For 9 crystals of space group Pmm2, I calculated the volume per atom, formation energy and density with PBEsol in VASP 6.6.1, and the results are in the table below. The average atomic mass column needs no calculation beyond the formula itself.

| crystal | mean atomic mass (u) | volume per atom (Å³) | formation energy (eV/atom) | density (g/cm³) |
|---|---|---|---|---|
| Zn3HgTe2Se2 | 101.23 | 26.659 | -0.41 | 6.31 |
| Ga5SbAs6 | 76.66 | 24.295 | -0.14 | 5.24 |
| Zn2Cd3Pt3 | 131.65 | 16.149 | -0.20 | 13.54 |
| NbPt2Mo | 144.75 | 15.345 | -0.53 | 15.66 |
| CsLuHf2O6 | 76.09 | 14.731 | -3.28 | 8.58 |
| Ti2CuPd | 66.42 | 14.443 | -0.32 | 7.64 |
| SrZr2SnO6 | 48.48 | 14.238 | -2.96 | 5.65 |
| AuSn2PO6 | 56.14 | 12.910 | -1.06 | 7.22 |
| K2TaNbO6 | 44.80 | 12.737 | -2.70 | 5.84 |

In terms of volume per atom, the range runs from 12.737 Å³ for K2TaNbO6 up to 26.659 Å³ for Zn3HgTe2Se2. Where the volume per atom is larger, the mean atomic mass tends to be higher too. Zn3HgTe2Se2 and NbPt2Mo go the other way. The volume per atom is 26.659 Å³ for Zn3HgTe2Se2 and 15.345 Å³ for NbPt2Mo, so larger for Zn3HgTe2Se2, but the mean atomic mass of Zn3HgTe2Se2 is lower, 101.23 u against 144.75 u. On average, the volume per atom is 13.654 Å³ for the 4 crystals that contain oxygen and 19.378 Å³ for the others.